## Table of maximum gap near the Fermi level, distance to the site's neighbours and change in volume per atom for point defects in crystals that contain tin

Here is what I got for 12 point defects in crystals that contain tin. The table lists their maximum gap near the Fermi level, distance to the site's neighbours and change in volume per atom, all calculated with r2SCAN+D3(BJ) in VASP 6.6.1.

| crystal | crystal structure | defect | max. gap near the Fermi level (eV) | mean distance to neighbours (Å) | change in volume (%) |
|---|---|---|---|---|---|
| SnC | P3m1 | Sb-doped, cell of 30 atoms | 0.86 | 2.16 | 0.62 |
| ZnSn7O8 | Pmm2 | 6.25% N | 0.51 | 2.17 | -1.42 |
| BaSnF4 | P4/nmm | In-doped, cell of 24 atoms | 1.63 | 2.19 | -0.46 |
| HfSnS4 | P3m1 | Sc-doped, cell of 24 atoms | 1.26 | 2.56 | -1.61 |
| Sn4SeS7 | P3m1 | P-doped, cell of 36 atoms | 0.61 | 2.57 | -0.37 |
| Sn2Se3S | Pc | 25% Sb | 0.20 | 2.72 | 1.05 |
| PtSnSe2S2 | P3m1 | 16.7% Bi | 0.26 | 2.76 | 2.14 |
| SnSe2 | CdI2 type | Lu-doped, cell of 27 atoms | 0.62 | 2.79 | -0.89 |
| ZnSnTe2 | R3m | In-doped, cell of 28 atoms | 0.45 | 2.80 | 1.41 |
| HfSn4Se10 | P-3m1 | 8.33% Bi | 0.39 | 2.84 | 0.73 |
| Sn2SeS3 | P3m1 | Br-doped, cell of 24 atoms | 0.87 | 2.86 | 2.01 |
| HfSnSe3S | P3m1 | Te-doped, cell of 24 atoms | 0.70 | 2.87 | 3.42 |

Of all the entries, Te-doped HfSnSe3S comes out with the largest distance to the site's neighbours (2.87 Å), while the smallest distance to the site's neighbours belongs to Sb-doped SnC (2.16 Å). The change in volume per atom and the distance to the site's neighbours follow each other fairly well: a larger change in volume per atom mostly means a larger distance to the site's neighbours, with some exceptions. I'd point to Sb-doped SnC and Sc-doped HfSnS4 as one exception. The change in volume per atom is 0.62 % for Sb-doped SnC and -1.61 % for Sc-doped HfSnS4, while the distance to the site's neighbours is 2.16 Å for Sb-doped SnC and 2.56 Å for Sc-doped HfSnS4, so the distance to the site's neighbours of Sb-doped SnC is smaller despite its larger change in volume per atom. I also see this with PtSnSe2S2 with 16.7% Bi compared to HfSn4Se10 with 8.33% Bi. The change in volume per atom of PtSnSe2S2 with 16.7% Bi is larger, 2.14 % against 0.73 %, while its distance to the site's neighbours is smaller, 2.76 Å against 2.84 Å.